Films that contain oxygen: mean nearest-neighbour distance and surface energy

The table below lists the mean nearest-neighbour distance and surface energy of 10 films that contain oxygen. All values were calculated with MACE-MPA-0 in MACE 0.3.16.

| crystal | crystal structure | film | mean nearest-neighbour distance (Å) | surface energy (J/m²) |
|---|---|---|---|---|
| SiO2(001) | P4_2/mnm | 4.0 Å | 1.6721 | 2.74 |
| MgSiO3(11-20) | R-3 | 7.2 Å | 1.7828 | 1.28 |
| Ti2O3(0001) | R-3c | 7.0 Å | 1.9182 | 1.18 |
| MgScGaO4(11-20) | R3m | 6.6 Å | 1.9431 | 1.07 |
| ScZnInO4(11-20) | R3m | 3.4 Å | 1.9880 | 0.78 |
| MgSnO3(0001) | R-3 | 9.5 Å | 2.0100 | 1.02 |
| MgZnO2(11-20) | R-3m | 7.6 Å | 2.0666 | 1.72 |
| LaYO3(11-20) | P3m1 | 3.8 Å | 2.1956 | 0.93 |
| Y2BiO2(101) | I4/mmm | 3.7 Å | 2.3640 | 0.64 |
| Ce2BiO2(101) | I4/mmm | 7.7 Å | 2.4593 | 0.73 |

Comparing any two crystals in the table, the one with the higher surface energy will usually have the smaller mean nearest-neighbour distance. This is a general pattern rather than a rule without exceptions. We can see an exception when we compare MgZnO2(11-20) with MgScGaO4(11-20). MgZnO2(11-20) has the higher surface energy (1.72 J/m² against 1.07 J/m²), and yet its mean nearest-neighbour distance of 2.0666 Å is larger than the 1.9431 Å of MgScGaO4(11-20).